The numbers below are calculated, not measured. They give mean nearest-neighbour distance and surface energy for 12 films that contain gallium, from PBEsol runs in GPAW.

| crystal | crystal structure | film | mean nearest-neighbour distance (Å) | surface energy (J/m²) |
|---|---|---|---|---|
| VGaC2(11-20) | R3m | 4.9 Å | 1.87 | 2.08 |
| GaBSbAs(11-20) | R3m | 3.8 Å | 2.16 | 0.65 |
| LiGaS2(11-20) | P3m1 | 15.2 Å | 2.26 | 0.25 |
| Ga3Fe(001) | P4_2/mnm | 9.7 Å | 2.39 | 1.93 |
| HfGaCo(10-10) | P-62m | 11.9 Å | 2.50 | 2.43 |
| Ga2SbAs(11-20) | R3m | 6.2 Å | 2.51 | 0.61 |
| NaHfGa8(010) | C2/m | 9.0 Å | 2.69 | 0.68 |
| Ga2TeSe(11-20) | R-3m | 5.9 Å | 2.71 | 0.51 |
| GaBi(110) | zinc blende | 17.9 Å | 2.73 | 0.43 |
| CaGaAgSb2(11-20) | P3m1 | 9.1 Å | 2.76 | 0.47 |
| Al2Ga(001) | C2/c | 11.5 Å | 2.85 | 0.86 |
| YGa3(111) | Cu3Au type | 14.6 Å | 2.91 | 1.04 |

Sorting by surface energy doesn't put the mean nearest-neighbour distances in any clear order.